**Films that contain tin: ionisation energy, band gap and electron affinity**

The table gives calculated ionisation energy, band gap and electron affinity for 7 films that contain tin. The calculations were done in VASP at the PBEsol level.

| crystal | crystal structure | film | ionisation energy (eV) | band gap (eV) | electron affinity (eV) |
|---|---|---|---|---|---|
| GeSnN2(010) | Ima2 | 11.5 Å | 4.511 | 0.620 | 3.891 |
| Si3Sn(11-20) | R3m | 4.0 Å, H-capped | 5.036 | 1.965 | 3.071 |
| HfSnS4(110) | – | 8 Å, S at the surface | 6.185 | 0.900 | 5.285 |
| Si5Sn(100) | I-4m2 | 4.0 Å, H-capped | 4.718 | 1.424 | 3.294 |
| GeSnTe2(010) | Cm | 6.5 Å | 4.513 | 0.262 | 4.251 |
| HfSnO4(010) | Cmmm | 13.7 Å | 7.357 | 1.760 | 5.597 |
| Ge3Sn(11-20) | P3m1 | 8.3 Å, H-capped | 4.630 | 1.096 | 3.534 |

Of all the crystals in the table, Si3Sn(11-20) has the largest band gap (1.965 eV) and GeSnTe2(010) the smallest (0.262 eV). Crystals with a higher ionisation energy mostly also have a larger band gap. This does not hold for HfSnS4(110) and Si5Sn(100), though: the ionisation energy of HfSnS4(110) is higher (6.185 eV compared with 4.718 eV), yet its band gap is smaller than that of Si5Sn(100) (0.900 eV compared with 1.424 eV). The 3 crystals that contain germanium have a mean band gap of 0.659 eV, compared with 1.512 eV for the others.